# A table of crystals that contain nickel with their density and mean nearest-neighbour distance

Let us work through a set of 14 crystals that contain nickel. Their density and mean nearest-neighbour distance were calculated with UPET 0.3.1 at the PET-OMAD-S level and are listed below. Note the difference in kind here: the mean atomic mass comes from the formula alone, not from the calculations.

| crystal | structure | mean atomic mass (u) | density (g/cm³) | mean nearest-neighbour distance (Å) |
|---|---|---|---|---|
| MgNiO3 | R-3 | 26 | 4.67 | 1.8889 |
| Cs2NiF6 | Fm-3m | 49 | 4.20 | 2.0941 |
| Ni2SiGe | P2_1/m | 55 | 7.26 | 2.2945 |
| Co2NiSi6 | Cmcm | 38 | 5.06 | 2.2960 |
| ZnNiPCl | I-4m2 | 48 | 4.90 | 2.3282 |
| Ni3PtSi8 | Pm-3m | 50 | 5.97 | 2.3616 |
| Al3Ni2Cu3 | C2/m | 49 | 6.61 | 2.3971 |
| NbNiRuSi2 | I-4m2 | 62 | 7.51 | 2.4004 |
| Ba2NiPtS6 | P3m1 | 72 | 5.52 | 2.4905 |
| Al8Ni2PtRu | C2 | 52 | 5.83 | 2.5018 |
| TiNi | CsCl type | 53 | 6.75 | 2.5721 |
| ZrHfNi2Sn2 | P-4m2 | 104 | 9.34 | 2.6204 |
| Mg4Ni3AgSb4 | P-43m | 72 | 6.27 | 2.6282 |
| Ni3Pb | Cu3Au type | 96 | 12.03 | 2.6545 |

If we sort by density, Ni3Pb comes out on top with 12.03 g/cm³ and Cs2NiF6 ends up last with 4.20 g/cm³. As a rule, density and mean atomic mass move together in this table. A higher density tends to come with a higher mean atomic mass, though not in every case. Compare Al3Ni2Cu3 and Ba2NiPtS6. Al3Ni2Cu3 has the higher density, 6.61 g/cm³ against 5.52 g/cm³. But its mean atomic mass, 49 u, is lower than the 72 u of Ba2NiPtS6. Density is mean atomic mass over volume per atom. The atoms of Ba2NiPtS6 are heavier, but they also take up more room (21.695 Å³ against 12.209 Å³ for Al3Ni2Cu3), and that makes Ba2NiPtS6 the less dense one. The same kind of exception turns up again for Ni2SiGe and Mg4Ni3AgSb4. Here Ni2SiGe has the higher density, 7.26 g/cm³ against 6.27 g/cm³ for Mg4Ni3AgSb4, yet its mean atomic mass of 55 u is lower than the 72 u found for Mg4Ni3AgSb4. Why is Mg4Ni3AgSb4 less dense than Ni2SiGe when its atoms are heavier? Its volume per atom of 19.146 Å³ is enough larger than the 12.472 Å³ of Ni2SiGe to outweigh the extra mass.